The elastic constant C13, density and elastic constant C33 shown below for 7 crystals of space group P4/mmm were calculated with SevenNet-0, with every run done in SevenNet 0.13.0.

```json
[
  {"crystal": "Mn2FePt9", "C13 (GPa)": 204, "density (g/cm³)": 17.7, "C33 (GPa)": 277.6},
  {"crystal": "CaYAsS", "C13 (GPa)": 27, "density (g/cm³)": 4.1, "C33 (GPa)": 118.1},
  {"crystal": "CdPd", "C13 (GPa)": 113, "density (g/cm³)": 10.3, "C33 (GPa)": 125.1},
  {"crystal": "MnFePt6", "C13 (GPa)": 196, "density (g/cm³)": 17.8, "C33 (GPa)": 273.2},
  {"crystal": "TiAl2Ag", "C13 (GPa)": 80, "density (g/cm³)": 5.2, "C33 (GPa)": 119.7},
  {"crystal": "TiNbAl2Ru4", "C13 (GPa)": 182, "density (g/cm³)": 8.6, "C33 (GPa)": 287.9},
  {"crystal": "BaTiAl2O6", "C13 (GPa)": 114, "density (g/cm³)": 5.2, "C33 (GPa)": 278.6}
]
```

Of all the crystals in the table, MnFePt6 has the highest density (17.8 g/cm³) and CaYAsS has the lowest density (4.1 g/cm³). In this set, a higher density generally comes with a higher elastic constant C13, although the relation is not strict. The rule does not hold for every pair. Although CdPd has the higher density (10.3 g/cm³, compared with 8.6 g/cm³ for TiNbAl2Ru4), its elastic constant C13 of 113 GPa is lower than the 182 GPa of TiNbAl2Ru4. Among the crystals that contain titanium, 3 in number, the mean density is 6.3 g/cm³, against 12.5 g/cm³ among the others.